The table lists the density and volume per atom of 15 crystals that contain nickel, calculated with LDA in SIESTA 5.4.2. The formula alone fixes the mean atomic mass, so it is not a calculated result.

```json
[
  {"crystal": "NiIr2 (Immm)", "density (g/cm³)": 19.39, "mean atomic mass (u)": 148, "volume per atom (Å³)": 12.65},
  {"crystal": "NiRu2 (P4/nmm)", "density (g/cm³)": 11.82, "mean atomic mass (u)": 87, "volume per atom (Å³)": 12.22},
  {"crystal": "Ni6MoSn (Pmm2)", "density (g/cm³)": 10.12, "mean atomic mass (u)": 71, "volume per atom (Å³)": 11.63},
  {"crystal": "Al4NiIrRu2 (R-3m)", "density (g/cm³)": 9.25, "mean atomic mass (u)": 70, "volume per atom (Å³)": 12.59},
  {"crystal": "NiSb (NiAs type)", "density (g/cm³)": 9.04, "mean atomic mass (u)": 90, "volume per atom (Å³)": 16.58},
  {"crystal": "Ni2PdPtSi4 (Pm)", "density (g/cm³)": 8.47, "mean atomic mass (u)": 66, "volume per atom (Å³)": 13.02},
  {"crystal": "Ni2RuGe6 (P-3m1)", "density (g/cm³)": 7.78, "mean atomic mass (u)": 73, "volume per atom (Å³)": 15.51},
  {"crystal": "NiSbS (P2_13)", "density (g/cm³)": 7.20, "mean atomic mass (u)": 71, "volume per atom (Å³)": 16.34},
  {"crystal": "Sc2Ni2Sn (P4/mbm)", "density (g/cm³)": 6.83, "mean atomic mass (u)": 65, "volume per atom (Å³)": 15.85},
  {"crystal": "Al6CoNiCu4 (P2/m)", "density (g/cm³)": 5.86, "mean atomic mass (u)": 44, "volume per atom (Å³)": 12.60},
  {"crystal": "NiSi (rock salt)", "density (g/cm³)": 5.71, "mean atomic mass (u)": 43, "volume per atom (Å³)": 12.61},
  {"crystal": "CoNiRuSi6 (Imm2)", "density (g/cm³)": 5.41, "mean atomic mass (u)": 43, "volume per atom (Å³)": 13.21},
  {"crystal": "Co2Ni3Si10 (R-3m)", "density (g/cm³)": 5.10, "mean atomic mass (u)": 38, "volume per atom (Å³)": 12.48},
  {"crystal": "Li4NiPdAs4 (C2/m)", "density (g/cm³)": 4.94, "mean atomic mass (u)": 49, "volume per atom (Å³)": 16.56},
  {"crystal": "Ti2Al5Ni (P2)", "density (g/cm³)": 4.11, "mean atomic mass (u)": 36, "volume per atom (Å³)": 14.61}
]
```

Crystals with a higher mean atomic mass mostly have a higher density as well. Ni2RuGe6 breaks the pattern relative to Al4NiIrRu2. Its mean atomic mass is higher (73 u against 70 u), and still its density is lower (7.78 g/cm³ against 9.25 g/cm³). Although the atoms of Ni2RuGe6 are heavier, Ni2RuGe6 is the less dense crystal because they take up more room: 15.51 Å³ per atom against 12.59 Å³ for Al4NiIrRu2. Density is mean atomic mass divided by volume per atom, so the larger volume outweighs the extra mass.